### Volume per atom and formation energy for a set of crystals that contain aluminium

I run PBE calculations in the unnamed code for 16 crystals that contain aluminium, and the table shows the resulting volume per atom and formation energy. No calculation goes into the mean atomic mass. The formula fixes it.

```
crystal	structure	mean atomic mass (u)	volume per atom (Å³)	formation energy (eV/atom)
Al5InP3N3	P31m	32	16.01	-0.483
Al8Fe4CoNi3	Pm-3m	42	11.82	-0.501
CsAlBrF2	Imm2	56	31.30	-2.389
TiAl2Co3	Pmma	46	12.16	-0.567
Al2GaInSb4	Cm	91	31.59	-0.137
NaAlO2	P4_12_12	20	12.92	-2.562
TaAlSn2O6	P4/mmm	54	12.33	-2.105
AlPO4	I-4	20	16.06	-2.631
TiTaAl8	P2/m	44	16.84	-0.077
AlIn3P4	P-43m	62	24.89	-0.331
AlIr3	P-3m1	151	14.30	-0.312
YAlGaN3	Cm	38	13.09	-1.072
AlInAs2	P-4m2	73	26.30	-0.351
Zn2Al3InO8	Cm	32	10.78	-2.227
AlInSbP	Pmm2	74	27.60	-0.239
Al2Ga2CoAu	R-3m	75	17.18	-0.305
```

The formation energy is highest for TiTaAl8, at -0.077 eV/atom, and lowest for AlPO4, at -2.631 eV/atom. As a rule, though not a strict one, a crystal with a higher formation energy also has a higher mean atomic mass. Compare Al5InP3N3 with CsAlBrF2. The formation energy is -0.483 eV/atom for Al5InP3N3 and -2.389 eV/atom for CsAlBrF2. The mean atomic mass is 32 u and 56 u. So Al5InP3N3 has the higher formation energy and yet the lower mean atomic mass. The crystals that contain oxygen (4 of them) have a mean formation energy of -2.381 eV/atom, the others one of -0.564 eV/atom.